Here are calculated Fermi velocity and density of states near the Fermi level for 13 crystals of two elements. The calculations were done with WC in GPAW. The crystal structures were relaxed with r2SCAN before these calculations. The mean atomic mass needs no calculation and follows directly from each formula.

| crystal | structure | mean Fermi velocity (×10⁵ m/s) | mean atomic mass (u) | DOS within 0.2 eV of the Fermi level (states/eV per atom) |
|---|---|---|---|---|
| YAg | CsCl type | 5.45 | 98.39 | 0.6 |
| LuAu | CsCl type | 7.23 | 185.97 | 0.5 |
| SiC | WC type | 10.91 | 20.05 | 0.3 |
| MoN | NiAs type | 6.74 | 54.98 | 0.5 |
| Cu2Ge | antifluorite | 10.61 | 66.57 | 0.4 |
| TiMo | CsCl type | 4.18 | 71.91 | 1.8 |
| TiPt | R-3m | 3.29 | 121.47 | 1.3 |
| IrRu3 | Pmm2 | 5.77 | 123.86 | 0.8 |
| CrRh3 | Cu3Au type | 4.76 | 90.18 | 1.0 |
| CuAg | R-3m | 12.12 | 85.71 | 0.3 |
| VC | rock salt | 4.65 | 31.48 | 0.6 |
| InBi | NiAs type | 8.06 | 161.90 | 0.6 |
| GaSb | P6/mmm | 11.31 | 95.74 | 0.5 |

Fermi velocity ranges from 3.29 ×10⁵ m/s for TiPt up to 12.12 ×10⁵ m/s for CuAg. Where the Fermi velocity is higher, the density of states near the Fermi level is usually lower. IrRu3 does not fit the trend. Compared with VC, its Fermi velocity is higher (5.77 ×10⁵ m/s against 4.65 ×10⁵ m/s), while its density of states near the Fermi level is higher (0.8 states/eV per atom against 0.6 states/eV per atom).